Here we collect the elastic constant C33, volume per atom and elastic constant C13 of 16 crystals of space group R3 that contain oxygen. Every value was calculated with PET-OMat-S, using UPET 0.3.1.

```
crystal,C33 (GPa),volume per atom (Å³),C13 (GPa)
LiNbMoO6,167.15,12.3,30.93
SrFeSnAsO6,132.70,13.5,31.72
Ag6WSiO8,80.74,16.0,49.39
Mg2SiGeO6,299.40,9.6,72.41
ScAl2BiO6,241.65,10.7,72.82
ZrFe2PbO6,177.38,12.5,74.43
HfFe2PbO6,176.23,12.5,75.81
MnZnSn2O6,170.80,12.3,81.89
TiFe2PbO6,210.99,11.9,87.80
FeCuSn2O6,177.35,11.9,90.90
Hf2FeAgO6,204.55,12.4,94.12
AlFe2BiO6,208.56,11.4,94.85
Sc2FeNiO6,210.10,11.0,95.86
TiTaMn2O6,190.67,11.8,100.23
AlNi2SbO6,315.88,10.3,106.73
Ga3In3WO12,265.44,11.8,118.11
```

Of all the crystals in the table, AlNi2SbO6 has the highest elastic constant C33 at 315.88 GPa, while Ag6WSiO8 has the lowest elastic constant C33 at 80.74 GPa. As a rule of thumb, the volume per atom tends to be smaller where the elastic constant C33 is higher. There are exceptions. Not every crystal fits, though. ZrFe2PbO6 has a higher elastic constant C33 than LiNbMoO6 (177.38 GPa against 167.15 GPa), yet a larger volume per atom (12.5 Å³ against 12.3 Å³). The series TiFe2PbO6 210.99 GPa, ZrFe2PbO6 177.38 GPa, HfFe2PbO6 176.23 GPa changes only one element, each time to the next one down the group, and the elastic constant C33 goes down every time.